Formation energy and band gap across a set of crystals of space group Fm-3m that contain selenium

We calculated the formation energy and band gap of 6 crystals of space group Fm-3m that contain selenium with PBE, running the calculations in GPAW. The table gathers the results. One column needs no calculation at all: the mean atomic mass comes straight from the formula.

| crystal | formation energy (eV/atom) | band gap (eV) | mean atomic mass (u) |
|---|---|---|---|
| ScTaPb2Se6 | -0.582 | 0.0 | 111.4 |
| CrMoSe6 | 0.181 | 0.0 | 77.7 |
| Ba2TaBiSe6 | -1.006 | 0.5 | 113.8 |
| K2SeBr6 | -0.998 | 1.6 | 70.7 |
| Rb2SeBr6 | -1.033 | 1.8 | 81.0 |
| Cs2SeBr6 | -1.077 | 1.9 | 91.6 |

In K2SeBr6 1.6 eV, Rb2SeBr6 1.8 eV, Cs2SeBr6 1.9 eV, a single element is replaced by the next one down its group each time, and the band gap goes up with each replacement. In this table, formation energy and band gap tend to pull against each other, with a higher formation energy in most cases pairing with a smaller band gap. Not every pair follows this rule. K2SeBr6 has a higher formation energy than Ba2TaBiSe6 (-0.998 eV/atom against -1.006 eV/atom), yet its band gap is larger: 1.6 eV against 0.5 eV. Averaged over the 3 crystals that contain bromine, the band gap is 1.8 eV, compared with 0.2 eV for the remaining crystals. It is common for PBE to give band gaps below the measured values.